Each of the 11 films with (0001) faces in the table was calculated with LDA in SIESTA 5.4.2, and the columns give the resulting surface energy, work function and mean nearest-neighbour distance.

| crystal | crystal structure | film | surface energy (J/m²) | work function (eV) | mean nearest-neighbour distance (Å) |
|---|---|---|---|---|---|
| Rh(0001) | hcp | 8.7 Å | 2.677 | 5.52 | 2.62 |
| Rh2O3(0001) | R-3c | 4.7 Å | 1.784 | 5.45 | 1.93 |
| Ni3S2(0001) | R32 | 7.0 Å | 1.849 | 5.45 | 2.18 |
| RhRu2(0001) | CdI2 type | 13.2 Å | 3.549 | 5.37 | 2.61 |
| Cu(0001) | hcp | 12.5 Å | 2.198 | 5.25 | 2.48 |
| CoNi2(0001) | CdI2 type | 18.0 Å | 2.820 | 5.00 | 2.40 |
| Ag3Au2(0001) | R-3m | 11.8 Å | 1.487 | 4.93 | 2.85 |
| Ni3Sn(0001) | P6_3/mmc | 8.4 Å | 2.045 | 4.85 | 2.48 |
| In3Ni2(0001) | P-3m1 | 5.3 Å | 1.389 | 4.47 | 2.63 |
| Sb(0001) | R-3m | 14.7 Å | 0.381 | 4.36 | 2.92 |
| Mg(0001) | hcp | 12.8 Å | 0.684 | 3.38 | 3.13 |

- Where the mean nearest-neighbour distance is larger, the work function is usually smaller.
- The tendency does not hold for Rh(0001) and CoNi2(0001). With 2.62 Å against 2.40 Å, Rh(0001) leads in mean nearest-neighbour distance, while its work function of 5.52 eV is larger than the 5.00 eV of CoNi2(0001).
- The work function ranges from 3.38 eV for Mg(0001) to 5.52 eV for Rh(0001).
- For the 3 crystals that contain rhodium, the mean work function comes to 5.45 eV. The remaining crystals average 4.71 eV.